**Transverse speed of sound, Poisson's ratio and elastic constant C12 across crystals that contain carbon**

This brief covers 21 crystals that contain carbon. For each, it gives transverse speed of sound, Poisson's ratio and elastic constant C12. The values come from PET-OMat-S calculations run in UPET 0.3.1.

\begin{tabular}{lrrrr}
\hline
crystal & structure & transverse speed of sound (km/s) & Poisson's ratio & C12 (GPa) \\
\hline
W3SiC4 & P-43m & 2.07 & 0.4102 & 211.18 \\
TaNbCN & R-3m & 3.52 & 0.2974 & 192.17 \\
TiTa2CN2 & P-3m1 & 3.31 & 0.3032 & 190.06 \\
NbWMo2Si2C2 & P3m1 & 3.62 & 0.2906 & 177.83 \\
ZrHf2CN2 & I4mm & 3.73 & 0.2357 & 174.01 \\
TaNbC2 & R-3m & 3.96 & 0.2597 & 173.73 \\
HfCrWC3 & P3m1 & 3.69 & 0.2453 & 169.71 \\
LuFe2B2C & I4/mmm & 3.18 & 0.2958 & 160.70 \\
ZrV2C3 & I4/mmm & 5.07 & 0.2341 & 158.74 \\
Fe3GeC2 & P6\_3/mmc & 2.25 & 0.4004 & 156.10 \\
Ti3SiC4 & P-43m & 3.57 & 0.3708 & 141.15 \\
TiNb3CN3 & P4/mmm & 4.22 & 0.2989 & 136.73 \\
NbC & rock salt & 4.43 & 0.2753 & 134.26 \\
Ni3AgC & Pm-3m & 2.68 & 0.3515 & 127.94 \\
TaMoC2 & P-3m1 & 3.89 & 0.2588 & 119.69 \\
Ti6CrGeC4 & P-6m2 & 4.48 & 0.2702 & 118.56 \\
LuNbC2 & R-3m & 4.00 & 0.2061 & 99.49 \\
Zn3Ge3B2C2 & P-6m2 & 2.65 & 0.3244 & 86.44 \\
Si7C & P-43m & 5.14 & 0.2368 & 69.91 \\
Si12Sn3C & P3m1 & 3.58 & 0.2615 & 57.02 \\
Si3Ge2PbC2 & P3m1 & 3.11 & 0.2541 & 56.97 \\
\hline
\end{tabular}

The Poisson's ratio spans from 0.2061 for LuNbC2 to 0.4102 for W3SiC4. Sorting by Poisson's ratio roughly reverses the order by transverse speed of sound. The crystals with a higher Poisson's ratio mostly show a lower transverse speed of sound. TiNb3CN3 and Si3Ge2PbC2 form an exception. TiNb3CN3 has a higher Poisson's ratio (0.2989 against 0.2541). Its transverse speed of sound is higher all the same (4.22 km/s against 3.11 km/s). Another departure involves NbC and HfCrWC3. With 0.2753, NbC exceeds the 0.2453 of HfCrWC3 in Poisson's ratio. The transverse speed of sound of NbC still does not follow. At 4.43 km/s, it is higher than the 3.69 km/s of HfCrWC3. ZrHf2CN2 and Si7C match closely in Poisson's ratio (0.2357, 0.2368). They part clearly in transverse speed of sound (3.73 km/s, 5.14 km/s).

The results do not establish that every crystal can be made. Some exist only on paper.